# Crystals of two elements compared by Fermi velocity and mean nearest-neighbour distance

The table below lists the Fermi velocity and mean nearest-neighbour distance of 8 crystals of two elements. I calculate all values with WC in Quantum ESPRESSO 7.5.

```
crystal    structure  mean Fermi velocity (×10⁵ m/s)  mean nearest-neighbour distance (Å)
Zr2Zn         I4/mmm                           3.285                                 2.89
PtBi       NiAs type                           8.943                                 2.81
TiTa          P4/nmm                           3.360                                 2.80
LaGa2         P6/mmm                           4.510                                 2.75
ZnAg       CsCl type                          14.597                                 2.71
AlCo       CsCl type                           3.169                                 2.44
PtB        NiAs type                           5.551                                 2.08
RuN      zinc blende                           4.531                                 1.95
```

RuN has the smallest mean nearest-neighbour distance, 1.95 Å, and Zr2Zn the largest, 2.89 Å. Sorting by Fermi velocity does not bring the mean nearest-neighbour distance into any clear order in this set.